We calculated the maximum atomic spin moment and maximum gap near the Fermi level of 12 point defects in crystals that contain oxygen with LDA, using SIESTA 5.4.2, and collect the results in the table below. The crystal structures used in these calculations had been relaxed beforehand with HSE06.

```json
[
  {"crystal": "HfSiO4", "crystal structure": "I4_1/amd", "defect": "W-doped, cell of 48 atoms", "max. spin moment of an atom (μB)": 1.3, "max. gap near the Fermi level (eV)": 3.1},
  {"crystal": "ScTaO4", "crystal structure": "P2/c", "defect": "12.5% Ir", "max. spin moment of an atom (μB)": 1.0, "max. gap near the Fermi level (eV)": 2.0},
  {"crystal": "ZrO2", "crystal structure": "P4_2/nmc", "defect": "Re-doped, cell of 48 atoms", "max. spin moment of an atom (μB)": 0.7, "max. gap near the Fermi level (eV)": 2.5},
  {"crystal": "CdSiSnO5", "crystal structure": "C2/c", "defect": "Cd vacancy, cell of 47 atoms", "max. spin moment of an atom (μB)": 0.7, "max. gap near the Fermi level (eV)": 2.2},
  {"crystal": "SrZrO3", "crystal structure": "Pnma", "defect": "P-doped, cell of 40 atoms", "max. spin moment of an atom (μB)": 0.6, "max. gap near the Fermi level (eV)": 1.6},
  {"crystal": "Ta2O5", "crystal structure": "C2/c", "defect": "Ge-doped, cell of 28 atoms", "max. spin moment of an atom (μB)": 0.6, "max. gap near the Fermi level (eV)": 2.6},
  {"crystal": "LiNbO3", "crystal structure": "R3c", "defect": "In-doped, cell of 40 atoms", "max. spin moment of an atom (μB)": 0.5, "max. gap near the Fermi level (eV)": 3.0},
  {"crystal": "KPH2O4", "crystal structure": "Fdd2", "defect": "Ge-doped, cell of 32 atoms", "max. spin moment of an atom (μB)": 0.4, "max. gap near the Fermi level (eV)": 4.3},
  {"crystal": "CaTa4O11", "crystal structure": "P6_322", "defect": "Hf-doped, cell of 32 atoms", "max. spin moment of an atom (μB)": 0.4, "max. gap near the Fermi level (eV)": 3.0},
  {"crystal": "Li7TaO6", "crystal structure": "R3", "defect": "Zn-doped, cell of 28 atoms", "max. spin moment of an atom (μB)": 0.3, "max. gap near the Fermi level (eV)": 3.0},
  {"crystal": "MgAl2O4", "crystal structure": "Cmcm", "defect": "Cd-doped, cell of 70 atoms", "max. spin moment of an atom (μB)": 0.3, "max. gap near the Fermi level (eV)": 4.6},
  {"crystal": "In2Ge2O7", "crystal structure": "C2/m", "defect": "Bi-doped, cell of 33 atoms", "max. spin moment of an atom (μB)": 0.2, "max. gap near the Fermi level (eV)": 0.9}
]
```

Within this set, the maximum atomic spin moment and the maximum gap near the Fermi level show no clear relation to each other. Values of the maximum gap near the Fermi level span the interval between 0.9 eV, found for Bi-doped In2Ge2O7, and 4.6 eV, found for Cd-doped MgAl2O4.